# Calculated lattice parameter a, formation energy and density for crystals of space group I-4m2 that contain lead

For 12 crystals of space group I-4m2 that contain lead, the table gives lattice parameter a, formation energy and density. Everything in it was computed with PET-OMAD-S in UPET. The mean atomic mass is taken from the formula, not from any of the calculations.

```
crystal,a (Å),formation energy (eV/atom),mean atomic mass (u),density (g/cm³)
GePb2,4.577,0.2771,162.3,7.7
PbBi2Te4,6.287,-0.1363,162.2,7.7
GaPb,5.598,0.1795,138.5,9.2
PbSb2Te4,6.184,-0.0642,137.3,6.8
SnPb4Se5,5.366,-0.2917,134.2,7.0
CdPb4Se5,4.552,-0.3263,133.6,6.1
Ge2Pb3C,4.185,0.7902,129.8,8.0
Ge3Pb5C2,4.134,0.8612,127.8,8.2
SnPbSeS,5.936,-0.4867,109.2,7.0
ZnPb2SeS2,4.155,-0.3964,103.8,5.9
Cd4PbSeS4,4.225,-0.5372,86.4,5.3
Si4Ge5Pb,3.997,0.1029,68.3,4.9
```

Broadly, the crystals with a larger lattice parameter a are the ones with a higher mean atomic mass, though there are exceptions. One exception is PbSb2Te4 compared with GePb2: the lattice parameter a of PbSb2Te4 is larger (6.184 Å against 4.577 Å), but its mean atomic mass is lower, at 137.3 u against 162.3 u. At the top end for lattice parameter a is PbBi2Te4 with 6.287 Å. At the bottom is Si4Ge5Pb with 3.997 Å. The 4 crystals that contain germanium have a mean lattice parameter a of 4.223 Å. The rest come to 5.288 Å.